The table lists elastic constant C33, elastic constant C13 and density for 8 crystals of space group R-3 that contain sulfur, calculated with PBEsol in VASP 6.6.1.

| crystal | C33 (GPa) | C13 (GPa) | density (g/cm³) |
|---|---|---|---|
| MgSiS3 | 139.66 | 44.2 | 2.80 |
| MgTiS3 | 122.05 | 53.9 | 2.99 |
| MgGeS3 | 119.80 | 45.0 | 3.41 |
| AlGaS3 | 169.49 | 55.8 | 3.66 |
| Mg6TeSO12 | 223.79 | 81.2 | 3.99 |
| AlInS3 | 144.02 | 54.1 | 4.07 |
| Mg6WSO12 | 248.95 | 104.1 | 4.53 |
| TeSO6 | 356.20 | 97.2 | 5.53 |

Of all entries, TeSO6 reaches the highest density (5.53 g/cm³), while MgSiS3 has the lowest (2.80 g/cm³). The elastic constant C13 and the density tend to increase together across the table. The trend breaks for MgTiS3 and MgGeS3. Although the elastic constant C13 of MgTiS3 is higher, at 53.9 GPa against 45.0 GPa, its density of 2.99 g/cm³ is lower than the 3.41 g/cm³ of MgGeS3. The 3 crystals that contain oxygen have a mean density of 4.68 g/cm³, the others one of 3.39 g/cm³.